**Crystals that contain tantalum: Debye temperature, formation energy and elastic constant C33**

We use UPET 0.3.1 with PET-MAD-S 1.6 to calculate the Debye temperature, formation energy and elastic constant C33 of 9 crystals that contain tantalum. The table shows the results.

```json
[
  {"crystal": "TaNb2AlW4", "structure": "P4/mmm", "elastic Debye temperature (K)": 322.86, "formation energy (eV/atom)": 0.00, "C33 (GPa)": 299},
  {"crystal": "TaNb2CN2", "structure": "P-6m2", "elastic Debye temperature (K)": 649.08, "formation energy (eV/atom)": -1.09, "C33 (GPa)": 714},
  {"crystal": "Ta2N", "structure": "P-31m", "elastic Debye temperature (K)": 378.42, "formation energy (eV/atom)": -1.05, "C33 (GPa)": 349},
  {"crystal": "TaNbGe2", "structure": "P4/mmm", "elastic Debye temperature (K)": 297.76, "formation energy (eV/atom)": -0.05, "C33 (GPa)": 382},
  {"crystal": "Hf2TaC3", "structure": "P-3m1", "elastic Debye temperature (K)": 504.14, "formation energy (eV/atom)": -1.02, "C33 (GPa)": 400},
  {"crystal": "Ta2Nb5VN8", "structure": "P3m1", "elastic Debye temperature (K)": 321.09, "formation energy (eV/atom)": -0.95, "C33 (GPa)": 443},
  {"crystal": "Ta4CN", "structure": "P312", "elastic Debye temperature (K)": 398.85, "formation energy (eV/atom)": -0.87, "C33 (GPa)": 393},
  {"crystal": "TaWGe", "structure": "P3m1", "elastic Debye temperature (K)": 291.10, "formation energy (eV/atom)": 0.25, "C33 (GPa)": 392},
  {"crystal": "TaNbSe8", "structure": "P422", "elastic Debye temperature (K)": 269.52, "formation energy (eV/atom)": -0.59, "C33 (GPa)": 112}
]
```

TaWGe has the highest formation energy in the table (0.25 eV/atom), and TaNb2CN2 has the lowest formation energy (-1.09 eV/atom). The Debye temperature and the formation energy mostly move in opposite directions: a higher Debye temperature usually comes with a lower formation energy. The trend breaks for TaNb2AlW4 and TaNbSe8. Although the Debye temperature of TaNb2AlW4 is higher (322.86 K, compared with 269.52 K for TaNbSe8), the formation energy of TaNb2AlW4 is higher (0.00 eV/atom, compared with -0.59 eV/atom). With a Debye temperature of 322.86 K for TaNb2AlW4 and 321.09 K for Ta2Nb5VN8, the two crystals are almost equal in this respect, yet the formation energy is 0.00 eV/atom for TaNb2AlW4 and -0.95 eV/atom for Ta2Nb5VN8.